Below, the mean nearest-neighbour distance and surface energy of 8 films that contain cadmium are shown. These values were obtained from PET-MAD-S 1.6 calculations in UPET 0.3.1.

| crystal | crystal structure | film | mean nearest-neighbour distance (Å) | surface energy (J/m²) |
|---|---|---|---|---|
| CdS(10-10) | wurtzite | 7.3 Å | 2.460 | 0.40 |
| CdSnAsP(11-20) | R3m | 8.5 Å | 2.507 | 0.59 |
| Mg4CdSe5(11-20) | R3m | 8.5 Å | 2.531 | 0.50 |
| ZnCd2Te2S(11-20) | P3m1 | 8.6 Å | 2.560 | 0.29 |
| CdSe(10-10) | wurtzite | 3.8 Å | 2.573 | 0.29 |
| Cd3TeSeS(010) | Imm2 | 6.6 Å | 2.592 | 0.38 |
| CdHg2Se3(11-20) | P3m1 | 6.5 Å | 2.616 | 0.30 |
| Cd3HgTe3Se(11-20) | R3m | 6.8 Å | 2.733 | 0.29 |

On the whole, the surface energy is lower in crystals whose mean nearest-neighbour distance is larger. The trend is not without exceptions. Cd3TeSeS(010) is an exception. Its mean nearest-neighbour distance is larger than that of ZnCd2Te2S(11-20) (2.592 Å against 2.560 Å). Yet its surface energy, 0.38 J/m², is higher than that of ZnCd2Te2S(11-20), 0.29 J/m². Of all entries, the mean nearest-neighbour distance of Cd3HgTe3Se(11-20) is largest (2.733 Å). That of CdS(10-10) is smallest (2.460 Å).